## Computed density and mean nearest-neighbour distance for crystals of space group Cmc2_1 that contain oxygen

For 12 crystals of space group Cmc2_1 that contain oxygen, the table reports the density and mean nearest-neighbour distance as calculated with MACE-MPA-0 in MACE. The calculations do not produce the mean atomic mass. The formula alone determines it.

```
crystal   density (g/cm³)  mean atomic mass (u)  mean nearest-neighbour distance (Å)
Na2GeO3              3.19                 27.77                                 1.95
ZrSiO4               2.10                 30.55                                 1.69
Zn2CdO3              5.85                 48.53                                 2.03
MgCd2O3              5.39                 49.52                                 2.07
TaAlO4               6.15                 45.32                                 1.85
Mg3Sn2O7             5.09                 35.19                                 2.04
NbAlO4               4.08                 30.65                                 1.84
SiSb2O5              5.14                 43.95                                 1.83
Li2SiO3              2.43                 14.99                                 1.74
Si2P2O               2.36                 26.82                                 1.89
Zn3TeO2              6.02                 59.29                                 2.13
Mg3Hf2O7             6.45                 45.16                                 2.05
```

The table places Zn3TeO2 at the top in mean nearest-neighbour distance with 2.13 Å and ZrSiO4 at the bottom with 1.69 Å. In most pairs of crystals, the one with the higher mean atomic mass also has the larger mean nearest-neighbour distance. One exception involves SiSb2O5 and Na2GeO3. The mean atomic mass of SiSb2O5 (43.95 u) exceeds that of Na2GeO3 (27.77 u), while its mean nearest-neighbour distance (1.83 Å) is smaller than that of Na2GeO3 (1.95 Å).